The unnamed code was used to calculate the electron affinity, ionisation energy and minimum direct gap of 9 films that contain sulfur with HSEsol, and the results were entered in the table. Structural relaxation had been carried out earlier with a different method, PBEsol.

```
crystal              crystal structure                   film  electron affinity (eV)  ionisation energy (eV)  minimum direct gap (eV)
Pb5TeSeS3(11-20)                   R3m                  6.4 Å                     3.9                     4.8                     1.17
BaSrZn2S2O2(010)                  Amm2                  3.9 Å                     2.0                     5.9                     3.87
Zn5Se2S3(100)                       C2                 17.3 Å                     4.1                     6.4                     2.29
Zn3Hg2S5(11-20)                    R3m                  7.8 Å                     4.1                     6.5                     2.40
Mg2Zn2CdS5(11-20)                  R3m                  7.9 Å                     3.3                     6.8                     3.53
Mg2Zn3S5(11-20)                    R3m                  7.7 Å                     3.0                     6.9                     3.90
Ba6Sn3Pb3S4O14(100)                  –  9 Å, S at the surface                     6.3                     7.3                     1.07
Ti3S2O4(001)                         –  7 Å, S at the surface                     5.6                     7.6                     2.00
HgSO4(100)                      Pmn2_1                 13.1 Å                     5.6                     8.7                     3.64
```

A larger electron affinity mostly went together with a smaller minimum direct gap. An exception was HgSO4(100): its electron affinity of 5.6 eV was larger than the 3.9 eV of Pb5TeSeS3(11-20), yet its minimum direct gap, 3.64 eV, was larger than that of Pb5TeSeS3(11-20), 1.17 eV. A mean minimum direct gap of 3.20 eV was found for the 5 crystals that contain zinc, compared with 1.97 eV for the remainder.